For 8 crystals of space group R3m that contain nitrogen, the transverse speed of sound, basal-plane lattice thermal conductivity at 300 K and band gap given below were obtained from PBEsol calculations performed in VASP.

| crystal | transverse speed of sound (km/s) | basal-plane lattice thermal conductivity at 300 K (W/(m K)) | band gap (eV) |
|---|---|---|---|
| AlN | 6.1 | 229 | 3.7 |
| AlGaB2N4 | 5.6 | 35 | 2.6 |
| ScAlIn2N4 | 4.2 | 7 | 1.5 |
| ScAl2InN4 | 5.0 | 11 | 1.5 |
| ScAl2GaN4 | 5.6 | 13 | 1.3 |
| YScIn2N4 | 4.0 | 8 | 1.0 |
| Y2ScGaN4 | 3.7 | 4 | 0.5 |
| YScAl2N4 | 5.3 | 8 | 0.2 |

For the majority of entries, a higher transverse speed of sound is accompanied by a higher basal-plane lattice thermal conductivity at 300 K. ScAlIn2N4 and YScIn2N4 depart from this tendency. ScAlIn2N4 has the higher transverse speed of sound (4.2 km/s against 4.0 km/s), yet its basal-plane lattice thermal conductivity at 300 K (7 W/(m K)) is lower than that of YScIn2N4 (8 W/(m K)). The basal-plane lattice thermal conductivity at 300 K ranges from 4 W/(m K) for Y2ScGaN4 to 229 W/(m K) for AlN.